**Crystals that contain germanium: maximum zone-centre phonon frequency without LO shift, shear modulus and transverse speed of sound**

Here are 20 crystals that contain germanium, each with its maximum zone-centre phonon frequency without LO shift, shear modulus and transverse speed of sound. The numbers come from calculations with PET-OMat-S, run in UPET.

| crystal | max. phonon at Γ, no LO shift (cm⁻¹) | shear modulus (GPa) | transverse speed of sound (km/s) |
|---|---|---|---|
| Si9Ge (R3m) | 500.0 | 59 | 4.75 |
| Si14GeSn (P-4m2) | 485.2 | 55 | 4.41 |
| Ge2SnTe2Se (P3m1) | 171.7 | 17 | 1.72 |
| CoPtSiGe (Pmm2) | 370.0 | 55 | 2.29 |
| Ge5SnN8 (I-4) | 807.9 | 82 | 3.77 |
| Ge2Pb5C3 (Imm2) | 459.6 | 26 | 1.75 |
| Hf4TiSi2GeO16 (P-4m2) | 996.8 | 85 | 3.52 |
| VGeO4 (Cmmm) | 777.5 | 118 | 4.79 |
| ZrSi5Ge4C2 (Cm) | 652.6 | 38 | 3.08 |
| ScGeSbSe4 (Cmme) | 227.2 | 29 | 2.38 |
| FeCo3Si3Ge (R3) | 414.9 | 104 | 3.81 |
| Zr3Co3SiGe2 (P-62m) | 329.1 | 76 | 3.18 |
| Zn4Si2GeSnN8 (P1) | 821.9 | 93 | 4.09 |
| Ge3Pb (C2/m) | 251.2 | 23 | 1.94 |
| ZrSiGe2 (Amm2) | 327.9 | 38 | 2.71 |
| Ti4Co7Si3Ge3 (R3m) | 414.1 | 107 | 3.93 |
| HfMn3Fe3Ge6 (P2) | 335.6 | 82 | 3.08 |
| Pt3IrSi2Ge2 (Pm) | 384.6 | 66 | 2.26 |
| NaLiAu2Ge2 (Imm2) | 235.0 | 20 | 1.58 |
| Ge2SnPb (Cm) | 205.5 | 22 | 1.87 |

There is a clear tendency here. The transverse speed of sound is usually higher when the shear modulus is higher. Hf4TiSi2GeO16 and Si9Ge go against this tendency. Hf4TiSi2GeO16 has the higher shear modulus, 85 GPa against 59 GPa. Yet its transverse speed of sound is lower, 3.52 km/s against 4.75 km/s.

A similar case involves HfMn3Fe3Ge6 and Si14GeSn. Here HfMn3Fe3Ge6 has the higher shear modulus of the two, 82 GPa compared with 55 GPa. But its transverse speed of sound, 3.08 km/s, is lower than the 4.41 km/s found for Si14GeSn. The shear modulus spans a range from 17 GPa for Ge2SnTe2Se to 118 GPa for VGeO4. The mean shear modulus comes to 24 GPa for the 3 crystals that contain lead. It comes to 66 GPa for all the others.

Calculations like these cannot tell whether every one of these crystals can actually be made. Some of them exist only on paper.